Point defects in crystals that contain carbon and their calculated change in volume per atom and distance to the site's neighbours

I ran r2SCAN calculations in the unnamed plane-wave code for 10 point defects in crystals that contain carbon, and the table gives the resulting change in volume per atom and distance to the site's neighbours.

| crystal | crystal structure | defect | change in volume (%) | mean distance to neighbours (Å) |
|---|---|---|---|---|
| NbSiC2 | P3m1 | N-doped, cell of 36 atoms | -0.6 | 2.0192 |
| SnC | P6_3mc | N-doped, cell of 36 atoms | 0.3 | 2.2023 |
| TaNb2C3 | Immm | Zr-doped, +2% biaxial strain in the (001) plane, cell of 30 atoms | 0.5 | 2.2887 |
| Zr2W2C3 | R3m | B-doped, cell of 28 atoms | 0.6 | 2.2830 |
| Si3C | R3m | 6.25% B | 0.8 | 2.0623 |
| TiSiC2 | R3m | Al-doped, cell of 28 atoms | 1.2 | 2.0467 |
| Zr8C3N5 | Cm | Si-doped, cell of 48 atoms | 2.1 | 2.4754 |
| Ta2VC3 | Immm | Pb-doped, cell of 30 atoms | 2.7 | 2.3211 |
| Hf5C2N3 | R-3m | P-doped, cell of 30 atoms | 3.4 | 2.4701 |
| Si3GeSn2C4 | R3m | As-doped, cell of 30 atoms | 4.6 | 2.5002 |

The distance to the site's neighbours ranges from 2.0192 Å for N-doped NbSiC2 to 2.5002 Å for As-doped Si3GeSn2C4. Crystals with a larger distance to the site's neighbours tend to have a larger change in volume per atom as well, although the trend is not strict. Compare Zr-doped TaNb2C3 with Al-doped TiSiC2. The distance to the site's neighbours is 2.2887 Å for Zr-doped TaNb2C3 and 2.0467 Å for Al-doped TiSiC2, so it is larger for Zr-doped TaNb2C3, yet the change in volume per atom of Zr-doped TaNb2C3, 0.5 %, is smaller than the 1.2 % of Al-doped TiSiC2. Of the crystals listed, 4 contain silicon. Their mean distance to the site's neighbours is 2.1571 Å, while the others have a mean of 2.3401 Å.